### Maximum gap near the Fermi level, change in volume per atom and distance to the site's neighbours for point defects in crystals that contain oxygen

Set: 19 point defects in crystals that contain oxygen. Quantities: maximum gap near the Fermi level, change in volume per atom and distance to the site's neighbours. Source: r2SCAN calculations in the unnamed plane-wave code.

```
crystal	crystal structure	defect	max. gap near the Fermi level (eV)	change in volume (%)	mean distance to neighbours (Å)
Ni3TeO6	R3	S-doped, cell of 40 atoms	1.41	-2.673	1.7205
HfO2	P4_2/nmc	25% Co	2.26	-1.887	1.8133
BaTe2O6	Cmcm	La-doped, cell of 36 atoms	2.05	-1.221	2.8236
Ta2O5	Pmmn	6.25% Cr	1.13	-0.974	1.8831
Ta3NbN4O4	Cm	Mo-doped, cell of 48 atoms	1.26	-0.202	2.0339
YTaO4	C2/c	Nb-doped, cell of 24 atoms	4.25	0.071	1.8935
SiGeSn2O8	Cmm2	In-doped, cell of 48 atoms	2.38	0.599	2.1116
GaAgO2	R-3m	7.69% Hg	0.77	0.804	2.2194
ZrHfSi2O8	I-4m2	Ge-doped, cell of 48 atoms	5.29	0.948	1.7308
TiO2	Pbcn	N-doped, cell of 24 atoms	1.48	1.060	2.0171
InAgO2	R-3m	Hg-doped, cell of 28 atoms	0.55	1.252	2.3417
Ge2SnO6	C2	Bi-doped, cell of 36 atoms	1.62	1.329	2.1093
MgAlInO4	R3m	Ge-doped, cell of 28 atoms	2.78	2.475	1.9054
In2Si2O7	C2/m	As-doped, cell of 44 atoms	1.25	3.523	2.2138
Sr3Ti2O7	I4/mmm	Se-doped, cell of 48 atoms	1.73	3.833	2.4102
Ca2Ga2O5	Ima2	Pb-doped, cell of 36 atoms	1.57	5.118	2.2438
Mg6CdO7	R-3m	4.76% Cl	2.66	5.143	2.3892
SiGeO4	P2_1/c	16.7% Sb	2.74	5.576	2.0295
LaAlO3	R-3c	12.5% Pb	2.55	6.574	2.2052
```

The maximum gap near the Fermi level and the change in volume per atom show no clear relation in this table. Group 1: the 4 crystals that contain silicon, mean maximum gap near the Fermi level 2.92 eV. Group 2: all others, mean maximum gap near the Fermi level 1.87 eV.